Here are 18 crystals of space group R3 that contain oxygen with their band gaps. The values were calculated with LDA, using SIESTA. The mean atomic mass is not a result of the calculations. It follows directly from the formula.

```
crystal     band gap (eV)  mean atomic mass (u)
YAl3O6               5.22                  26.6
ScAl3O6              5.13                  22.2
Mg2ZrHfO6            4.72                  41.4
Mg2SiGeO6            4.59                  24.5
Li2TaNbO6            3.43                  38.4
NaNb2HO6             2.92                  30.6
ScAlIn2O6            2.90                  39.8
KLi3Nb4O12           2.83                  31.2
KLiTa2O6             2.82                  50.4
ZrHfCd2O6            2.64                  59.1
Na2TaNbO6            2.58                  41.6
AlInO3               2.42                  38.0
KNaNb2O6             2.01                  34.4
LiTaNbAgO6           1.93                  48.5
GaIn3O6              1.35                  51.0
SnSb2O6              1.21                  50.9
CdCuSn2O6            0.00                  50.9
FeRuBi2O6            0.00                  67.1
```

Mg2ZrHfO6 and Na2TaNbO6 have nearly the same mean atomic mass (41.4 u and 41.6 u), but their band gap differs clearly: 4.72 eV against 2.58 eV. There is a tendency for a higher mean atomic mass to go with a smaller band gap. It is a tendency, not a strict rule. An example that does not fit is Mg2ZrHfO6, whose mean atomic mass of 41.4 u is higher than the 31.2 u of KLi3Nb4O12, while its band gap, at 4.72 eV, is larger than the 2.83 eV of KLi3Nb4O12. A further case is KLiTa2O6 compared with KNaNb2O6. Its mean atomic mass is higher, 50.4 u rather than 34.4 u, while its band gap is larger, 2.82 eV rather than 2.01 eV. Among the 4 crystals that contain aluminium, the band gap averages 3.92 eV, while the other crystals average 2.36 eV.